The table below lists the elastic constant C13, shear modulus and elastic constant C12 of 9 crystals that contain potassium, all calculated with MACE-MPA-0 in MACE.

| crystal | C13 (GPa) | shear modulus (GPa) | C12 (GPa) |
|---|---|---|---|
| KLaTi2O6 (P4/mmm) | 122.25 | 98 | 103.90 |
| KYHf2O6 (P4/mmm) | 96.23 | 84 | 80.46 |
| K2TaVO6 (P4/mmm) | 80.67 | 114 | 79.52 |
| CsKNb2O6 (P4/mmm) | 80.32 | 101 | 103.92 |
| KLaCrO4 (I4mm) | 75.43 | 34 | 53.39 |
| KAl9Co2 (P6/mmm) | 42.77 | 44 | 50.32 |
| KScPBr (R3m) | 22.02 | 18 | 24.95 |
| K5Sr2P3 (Fmmm) | 11.04 | 13 | 17.69 |
| Rb3K3Bi2 (P-6m2) | 4.43 | 3 | 10.99 |

Among the crystals listed, CsKNb2O6 has the highest elastic constant C12, at 103.92 GPa, while Rb3K3Bi2 has the lowest, at 10.99 GPa. Crystals with a higher elastic constant C12 tend to have a higher elastic constant C13 as well, although the trend is not without exceptions. One departure concerns CsKNb2O6 and KYHf2O6. The elastic constant C12 is 103.92 GPa for CsKNb2O6 and 80.46 GPa for KYHf2O6, while the elastic constant C13 is 80.32 GPa and 96.23 GPa respectively, so the elastic constant C13 of CsKNb2O6 is lower despite the higher elastic constant C12. A mean elastic constant C12 of 84.24 GPa is found for the 5 crystals that contain oxygen, against 25.99 GPa for all other entries.